Densities of states near the Fermi level for a set of crystals that contain zirconium

For 6 crystals that contain zirconium, the table gives the densities of states near the Fermi level. The calculations used PBEsol+SOC as implemented in Elk 10.4.9. The crystal structures had been relaxed beforehand with PBEsol. Unlike the other columns, the mean atomic mass comes from the formula, not from the calculations.

```json
[
  {"crystal": "ZrB2", "structure": "P6/mmm", "DOS within 0.2 eV of the Fermi level (states/eV per atom)": 0.10, "mean atomic mass (u)": 37.61},
  {"crystal": "ZrAlCu2", "structure": "Heusler", "DOS within 0.2 eV of the Fermi level (states/eV per atom)": 0.31, "mean atomic mass (u)": 61.32},
  {"crystal": "ZrSe", "structure": "rock salt", "DOS within 0.2 eV of the Fermi level (states/eV per atom)": 0.77, "mean atomic mass (u)": 85.10},
  {"crystal": "ZrAlGa2", "structure": "Heusler", "DOS within 0.2 eV of the Fermi level (states/eV per atom)": 0.90, "mean atomic mass (u)": 64.41},
  {"crystal": "ZrAlCd2", "structure": "Heusler", "DOS within 0.2 eV of the Fermi level (states/eV per atom)": 0.92, "mean atomic mass (u)": 85.76},
  {"crystal": "MgZr3", "structure": "Cu3Au type", "DOS within 0.2 eV of the Fermi level (states/eV per atom)": 1.04, "mean atomic mass (u)": 74.49}
]
```

The density of states near the Fermi level is highest for MgZr3 and lowest for ZrB2. In general, a higher mean atomic mass goes with a higher density of states near the Fermi level, with some exceptions. Compare ZrSe and ZrAlGa2. The mean atomic mass is 85.10 u for ZrSe and 64.41 u for ZrAlGa2. The density of states near the Fermi level of ZrSe, 0.77 states/eV per atom, is nevertheless lower than that of ZrAlGa2, 0.90 states/eV per atom.